Calculated lattice parameter a and band gap of crystals of space group P-4m2 that contain arsenic

For this report I calculated the lattice parameter a and band gap of 8 crystals of space group P-4m2 that contain arsenic, using RPBE in GPAW, and the results are gathered in the table below.

| crystal | a (Å) | band gap (eV) |
|---|---|---|
| Ga2SbAs | 4.2825 | 0.0 |
| B2SbAs | 3.5859 | 0.9 |
| In2SbAs | 4.5726 | 0.0 |
| Ga2BiAs | 4.3571 | 0.0 |
| Ga2AsP | 4.0330 | 0.7 |
| GaAlAs2 | 4.1041 | 0.8 |
| Al2SbAs | 4.2598 | 0.8 |
| Al2AsP | 4.0025 | 1.4 |

In most cases a larger band gap goes with a smaller lattice parameter a. One exception concerns Al2SbAs and Ga2AsP. The band gap is larger for Al2SbAs (0.8 eV) than for Ga2AsP (0.7 eV), while the lattice parameter a of Al2SbAs, at 4.2598 Å, is larger than that of Ga2AsP, at 4.0330 Å. Of the crystals in the table, In2SbAs has the largest lattice parameter a (4.5726 Å) and B2SbAs has the smallest lattice parameter a (3.5859 Å).